Using UPET 0.3.1 with PET-OMAD-S, the formation energy, longitudinal speed of sound and Debye temperature were computed for 8 crystals that contain aluminium. The table below summarises the results.

```
crystal	structure	formation energy (eV/atom)	longitudinal speed of sound (km/s)	elastic Debye temperature (K)
Al3Ga3Sb5As	P3m1	-0.14	4.271	262.1
Al2SbAs	P-3m1	-0.11	4.612	285.5
Ta3AlC	Pm-3m	-0.29	4.766	289.0
Al4CuIr	R-3m	-0.40	5.170	346.4
YAlGaInN4	Cm	-0.78	6.109	407.7
Sc2AlGa3	R-3m	-0.55	5.504	421.7
Al2Ga4AsP2N3	C2	-0.48	6.521	486.3
AlGaH6	Imma	0.11	6.170	570.6
```

No crystal in the table exceeded AlGaH6 in Debye temperature (570.6 K), and none fell below Al3Ga3Sb5As (262.1 K). A higher longitudinal speed of sound was usually found in the crystals whose Debye temperature was higher.

This tendency did not hold for Sc2AlGa3 and YAlGaInN4. Although Sc2AlGa3 had the higher Debye temperature (421.7 K against 407.7 K), its longitudinal speed of sound of 5.504 km/s was lower than the 6.109 km/s of YAlGaInN4. Averaged over the 5 crystals that contain gallium, the Debye temperature was 429.7 K, and over the remaining ones 307.0 K.